Calculated ionisation energy and band gap for films with (110) faces

This table covers 11 films with (110) faces and gives ionisation energy and band gap for each. The values come from LDA calculations run in GPAW. All crystal structures had been relaxed with PBE before these calculations.

```
crystal,crystal structure,film,ionisation energy (eV),band gap (eV)
Ga5Sb2As3(110),–,"10 Å, Sb at the surface",4.7,0.3
In5Sb2As3(110),–,"11 Å, Sb at the surface",4.6,0.3
InSb(110),zinc blende,11.7 Å,4.8,0.4
ZnGeP2(110),I-42d,7.8 Å,5.5,0.6
AlSb(110),zinc blende,19.8 Å,5.0,0.7
InP(110),zinc blende,10.5 Å,5.3,1.0
CdS(110),zinc blende,10.5 Å,6.2,1.3
SiC(110),zinc blende,"15.5 Å, H-capped",5.1,1.7
BN(110),–,"9 Å, B at the surface",6.8,2.1
SiO2(110),rutile,9.0 Å,8.1,3.5
SrCa2F6(110),–,"10 Å, F at the surface",8.2,6.4
```

Ionisation energy and band gap go together, as a rule. A higher ionisation energy mostly comes with a larger band gap. One exception is ZnGeP2(110). Its ionisation energy is higher than that of SiC(110), 5.5 eV against 5.1 eV. Yet its band gap is smaller, 0.6 eV against 1.7 eV.